# Crystals of space group Pmma that contain tin: volume per atom and density

Calculations with GFN1-xTB in tblite gave the volume per atom and density of the 6 crystals of space group Pmma that contain tin listed here.

```
crystal  volume per atom (Å³)  density (g/cm³)
GeSn                    28.30             5.61
SiSn                    26.89             4.53
SiGeSn                  25.72             4.72
Si2GeSn                 24.84             4.14
Si3Sn                   24.30             3.47
Si4GeSn                 23.81             3.53
```

The table showed a tendency for crystals of higher density to have a larger volume per atom. An exception was SiGeSn: its density of 4.72 g/cm³ was higher than the 4.53 g/cm³ of SiSn, yet its volume per atom, 25.72 Å³, was smaller than that of SiSn, 26.89 Å³. Density was taken as the mean atomic mass divided by the volume per atom. With the mass in u and the volume in Å³, the quotient was multiplied by 1.6605 to give g/cm³. The density ranged from 3.47 g/cm³ for Si3Sn to 5.61 g/cm³ for GeSn.